**Computed band gaps across crystals of three elements**

The table lists the band gaps of 11 crystals of three elements, calculated with RPBE in Quantum ESPRESSO 7.5. A prior relaxation with PBE+D3(BJ) provided the crystal structures for these calculations. Values of mean atomic mass follow from each formula and are not outputs of the calculations.

```
crystal	mean atomic mass (u)	band gap (eV)
WPI (P-6m2)	114	0.000
B5SbN6 (P-6m2)	22	0.000
WPBr (P-6m2)	98	0.000
TaWS4 (P-3m1)	82	0.000
VSnSe4 (P-3m1)	81	0.000
GaInTe2 (P-6m2)	110	0.330
GaInSe2 (P-6m2)	86	0.550
WMoS4 (P-3m1)	68	0.819
GaInS2 (P-6m2)	62	1.147
BiIO (P4/nmm)	117	1.729
AlB5N6 (P-6m2)	14	2.451
```

The series GaInS2 1.147 eV, GaInSe2 0.550 eV, GaInTe2 0.330 eV changes only one element, down its group, and the band gap decreases each time. The mean atomic mass does not follow the band gap in any clear way here.